## Crystals of space group R-3m: computed elastic constant C12, volume per atom and elastic constant C11

For 9 crystals of space group R-3m, the elastic constant C12, volume per atom and elastic constant C11 given here come from vdW-DF-cx calculations run in SIESTA.

```
crystal  C12 (GPa)  volume per atom (Å³)  C11 (GPa)
Cu3AgO2       82.5                 14.07      112.6
NiCl2         30.0                 19.26       99.0
MgZnSe2       49.0                 20.04      126.1
MgCdSe2       39.9                 21.93      120.5
GaS           28.2                 21.97      103.0
MgHgSe2       61.9                 22.37       92.2
Sn2SeS        26.9                 26.08       95.4
CaZnTe2       41.4                 27.81       79.0
SnTe2         39.4                 31.69       61.3
```

A higher elastic constant C11 generally goes with a smaller volume per atom across these crystals. Compare MgZnSe2 with Cu3AgO2: the elastic constant C11 is 126.1 GPa against 112.6 GPa, while the volume per atom is 20.04 Å³ against 14.07 Å³, so the volume per atom of MgZnSe2 is larger despite its higher elastic constant C11. Going down the group in MgZnSe2 20.04 Å³, MgCdSe2 21.93 Å³, MgHgSe2 22.37 Å³, the volume per atom grows at every step. Among these crystals, the largest volume per atom belongs to SnTe2 and the smallest volume per atom to Cu3AgO2.